For 12 crystals that contain vanadium, formation energy and mean nearest-neighbour distance were calculated with LDA using Quantum ESPRESSO 7.5 and are tabulated below. Unlike the other columns, the mean atomic mass is taken from the formula.

| crystal | structure | formation energy (eV/atom) | mean atomic mass (u) | mean nearest-neighbour distance (Å) |
|---|---|---|---|---|
| TiVO4 | Cm | -3.0539 | 27.13 | 1.81 |
| VOF | R-3 | -2.6332 | 28.65 | 1.94 |
| VOF | P2_1/c | -2.6723 | 28.65 | 1.98 |
| TiVCN | P4/mmm | -1.2393 | 31.21 | 2.05 |
| V2Al | I4/mmm | -0.1801 | 42.96 | 2.52 |
| VCrMo2N4 | P-3m1 | -1.0329 | 43.86 | 2.07 |
| HfVN2 | P-6m2 | -1.6665 | 64.36 | 2.10 |
| Ta2VC3 | Immm | -0.5921 | 74.81 | 2.14 |
| Ta2VN3 | P-6 | -1.4704 | 75.81 | 2.03 |
| VW2N3 | R32 | -0.9944 | 76.77 | 2.10 |
| Zr6VTe2 | P-62m | -0.5031 | 94.83 | 2.79 |
| VPt2 | Immm | -0.5812 | 147.03 | 2.65 |

Crystals with a larger mean nearest-neighbour distance mostly have a higher formation energy. HfVN2 is an exception: its mean nearest-neighbour distance is larger than that of TiVCN (2.10 Å against 2.05 Å), yet its formation energy is lower (-1.6665 eV/atom against -1.2393 eV/atom). The formation energy is highest for V2Al (-0.1801 eV/atom) and lowest for TiVO4 (-3.0539 eV/atom).